### The maximum shift of a host atom and gap between filled and empty levels of point defects in crystals that contain aluminium as calculated

This table holds calculated maximum shift of a host atom and gap between filled and empty levels for 6 point defects in crystals that contain aluminium. I ran the calculations in CP2K at the PBE+D3 level.

| crystal | crystal structure | defect | max. shift of a host atom (Å) | gap between filled and empty levels (eV) |
|---|---|---|---|---|
| Al4TeSe2S | P3m1 | Se vacancy (site 1 of 2), cell of 31 atoms | 0.2 | 0.337 |
| Al4Se3S | P3m1 | Se vacancy (site 3 of 3), cell of 31 atoms | 0.2 | 0.712 |
| Al2SeS | P-6m2 | Al vacancy (next to 1 Al and 3 S), +1.5% biaxial strain in the (0001) plane, cell of 31 atoms | 0.9 | 0.000 |
| GaAl3N4 | P-42m | Li interstitial, −3% biaxial strain in the (001) plane, cell of 33 atoms | 0.1 | 0.000 |
| Al2GaInSb4 | Pmm2 | H interstitial, cell of 33 atoms | 0.6 | 0.000 |
| BaSrAl2As2 | Pm | Sr vacancy, cell of 23 atoms | 0.2 | 0.000 |

Of the crystals listed, the Al vacancy in Al2SeS has the largest maximum shift of a host atom (0.9 Å) and the Li interstitial in GaAl3N4 the smallest maximum shift of a host atom (0.1 Å). In these data the maximum shift of a host atom shows no clear dependence on the gap between filled and empty levels.